Using GPAW with r2SCAN, the minimum direct gap and surface energy were calculated for 12 films that contain germanium, and the results are collected in the table below.

<table>
<tr><th>crystal</th><th>crystal structure</th><th>film</th><th>minimum direct gap (eV)</th><th>surface energy (J/m²)</th></tr>
<tr><td>Ge2SnTe2Se(11-20)</td><td>P3m1</td><td>8.4 Å</td><td>1.08</td><td>0.264</td></tr>
<tr><td>CsGeCl3(11-20)</td><td>R3m</td><td>11.6 Å</td><td>3.08</td><td>0.079</td></tr>
<tr><td>CuGeAsSe(11-20)</td><td>R3m</td><td>7.9 Å</td><td>0.62</td><td>0.545</td></tr>
<tr><td>BaGeO3(001)</td><td>P2_12_12_1</td><td>6.4 Å</td><td>4.30</td><td>0.424</td></tr>
<tr><td>GeSnTe2(010)</td><td>Cm</td><td>12.9 Å</td><td>0.89</td><td>0.249</td></tr>
<tr><td>Mg2Ge(111)</td><td>antifluorite</td><td>7.3 Å</td><td>1.21</td><td>0.656</td></tr>
<tr><td>GeSn2Te2Se(11-20)</td><td>P3m1</td><td>8.5 Å</td><td>1.07</td><td>0.220</td></tr>
<tr><td>GeO2(0001)</td><td>P3_221</td><td>11.4 Å</td><td>4.57</td><td>0.675</td></tr>
<tr><td>GeSnTeSe(11-20)</td><td>R3m</td><td>10.5 Å</td><td>0.86</td><td>0.316</td></tr>
<tr><td>Ge6TeSe5(010)</td><td>Cm</td><td>5.9 Å</td><td>1.36</td><td>0.319</td></tr>
<tr><td>Ca2Ge(010)</td><td>Pnma</td><td>9.6 Å</td><td>0.30</td><td>0.810</td></tr>
<tr><td>Ge2TeSe(010)</td><td>Cm</td><td>12.1 Å</td><td>1.06</td><td>0.314</td></tr>
</table>

Looking at the minimum direct gap, the two ends of the range are GeO2(0001) with 4.57 eV and Ca2Ge(010) with 0.30 eV. No clear tendency links the surface energy to the minimum direct gap in these results. Taking only the 6 crystals that contain selenium, the mean minimum direct gap comes out as 1.01 eV, compared with 2.39 eV for the remaining ones.